Table of surface energy and mean nearest-neighbour distance for films that contain oxygen

Table 1 lists the surface energy and mean nearest-neighbour distance of 18 films that contain oxygen. I calculated all values with PET-OMAD-S+D3(BJ) in UPET.

| crystal | crystal structure | film | surface energy (J/m²) | mean nearest-neighbour distance (Å) |
|---|---|---|---|---|
| NaAgO(110) | I4/mmm | 19.9 Å | 0.6 | 2.1164 |
| LaNbO4(001) | I4_1/a | 11.5 Å | 0.7 | 1.9512 |
| Mg2Sn3O8(100) | C2/m | 4.9 Å | 0.9 | 1.9680 |
| GeO2(0001) | P3_121 | 7.5 Å | 1.1 | 1.7575 |
| CaTa2O6(100) | P4_2/mnm | 9.8 Å | 1.3 | 1.9493 |
| MgSnO3(0001) | R-3 | 4.7 Å | 1.3 | 1.9397 |
| HfSnO4(010) | P2_1/m | 3.5 Å | 1.4 | 1.9795 |
| SnSiO4(010) | Cmmm | 6.4 Å | 1.4 | 1.8424 |
| ZrSiO4(001) | I4_1/a | 8.0 Å | 1.5 | 1.7310 |
| SnO2(110) | rutile | 13.5 Å | 1.5 | 2.0246 |
| SrCaTi2O6(100) | I-42m | 8.1 Å | 1.6 | 1.9727 |
| SrSnO3(001) | Pnma | 8.7 Å | 1.6 | 2.1050 |
| YNbO4(010) | C2/c | 16.6 Å | 1.7 | 1.9335 |
| HfSiO4(010) | Cmmm | 12.9 Å | 1.7 | 1.8375 |
| HfTiO4(010) | P2_12_12 | 7.6 Å | 1.8 | 1.9031 |
| Y2O3(0001) | R-3c | 10.0 Å | 1.9 | 2.1500 |
| MgZnO2(11-20) | R-3m | 6.1 Å | 2.4 | 2.0000 |
| Mg3ZnO4(010) | C2/m | 7.5 Å | 2.6 | 2.0257 |

The surface energy ranges from 0.6 J/m² for NaAgO(110) to 2.6 J/m² for Mg3ZnO4(010). In this table I find no clear relation between the surface energy and the mean nearest-neighbour distance.